### Calculated elastic constant C33, Poisson's ratio and transverse speed of sound of crystals of space group I4/mmm

For 14 crystals of space group I4/mmm, the elastic constant C33, Poisson's ratio and transverse speed of sound below were computed with PBEsol using the unnamed plane-wave code. The mean atomic mass is not a calculated result but follows from the formula.

| crystal | mean atomic mass (u) | C33 (GPa) | Poisson's ratio | transverse speed of sound (km/s) |
|---|---|---|---|---|
| HfTi2C3 | 51.7 | 548.95 | 0.21 | 4.8 |
| Ti3VC4 | 30.3 | 594.81 | 0.21 | 6.2 |
| Al3InN4 | 31.5 | 415.35 | 0.21 | 5.5 |
| Sc2AlC2 | 28.2 | 332.71 | 0.22 | 5.3 |
| Al3Fe2 | 38.5 | 223.13 | 0.24 | 4.5 |
| Al4Co2RhRu | 53.7 | 364.39 | 0.24 | 4.2 |
| YIn4N5 | 61.8 | 295.77 | 0.25 | 3.6 |
| Sr2Ti2P2OF2 | 43.0 | 103.45 | 0.26 | 3.4 |
| Nb4Sn3 | 104.0 | 230.63 | 0.28 | 2.9 |
| Cr2Ga | 57.9 | 303.22 | 0.28 | 3.6 |
| Ba3Ga2O6 | 58.9 | 182.36 | 0.30 | 2.7 |
| GaNi7P2 | 54.3 | 298.95 | 0.33 | 3.2 |
| AlPd8 | 97.6 | 239.23 | 0.37 | 2.2 |
| HfH2 | 60.2 | 183.52 | 0.39 | 1.7 |

At the extremes of elastic constant C33 stand Ti3VC4 with 594.81 GPa and Sr2Ti2P2OF2 with 103.45 GPa. Broadly, elastic constant C33 and transverse speed of sound rise together, so a higher elastic constant C33 usually means a higher transverse speed of sound. The trend fails for GaNi7P2 against Al3Fe2. With the higher elastic constant C33 (298.95 GPa against 223.13 GPa), GaNi7P2 has the lower transverse speed of sound (3.2 km/s against 4.5 km/s). Averaged over the 3 crystals that contain carbon, the elastic constant C33 is 492.16 GPa, against 258.18 GPa for the remainder.